Selected films that contain cadmium and their calculated electron affinity, ionisation energy, mean nearest-neighbour distance and band gap

For 11 films that contain cadmium, the electron affinity, ionisation energy, mean nearest-neighbour distance and band gap given here were obtained from calculations with r2SCAN, performed in VASP.

| crystal | crystal structure | film | electron affinity (eV) | ionisation energy (eV) | mean nearest-neighbour distance (Å) | band gap (eV) |
|---|---|---|---|---|---|---|
| CsCdBr3(10-10) | P6_3/mmc | 19.8 Å | 2.427 | 6.083 | 2.987 | 3.7 |
| Zn2CdS3(110) | Cmc2_1 | 11.7 Å | 3.669 | 6.283 | 2.330 | 2.6 |
| Mg3Zn2CdTe6(10-10) | P31m | 13.4 Å | 3.394 | 5.840 | 2.679 | 2.4 |
| Cd4Te2SeS(11-20) | R3m | 6.6 Å | 3.838 | 5.714 | 2.639 | 1.9 |
| BaCd2P2(11-20) | P-3m1 | 8.9 Å | 2.872 | 3.981 | 2.724 | 1.1 |
| ZnCd2SeS2(100) | I-4m2 | 6.1 Å | 3.893 | 5.831 | 2.433 | 1.9 |
| CdSe(110) | zinc blende | 4.4 Å | 3.716 | 5.990 | 2.580 | 2.3 |
| Ga4CdAs4S(11-20) | R3m | 8.0 Å | 3.797 | 5.394 | 2.409 | 1.6 |
| Cd2Pb3Se5(010) | C2/m | 6.0 Å | 3.376 | 4.891 | 2.769 | 1.5 |
| MgCdTe2(11-20) | P3m1 | 4.6 Å | 3.015 | 6.070 | 2.741 | 3.1 |
| Cd2TeSe(11-20) | P3m1 | 4.5 Å | 3.389 | 5.969 | 2.633 | 2.6 |

The band gap and the ionisation energy vary largely in the same direction: a larger band gap usually coincides with a higher ionisation energy. A counterexample is provided by MgCdTe2(11-20) and Zn2CdS3(110). With a band gap of 3.1 eV, MgCdTe2(11-20) exceeds the 2.6 eV of Zn2CdS3(110) in this respect, yet its ionisation energy is lower: 6.070 eV, as opposed to 6.283 eV for Zn2CdS3(110). The largest band gap in the table belongs to CsCdBr3(10-10), with 3.7 eV. The smallest band gap is that of BaCd2P2(11-20), with 1.1 eV.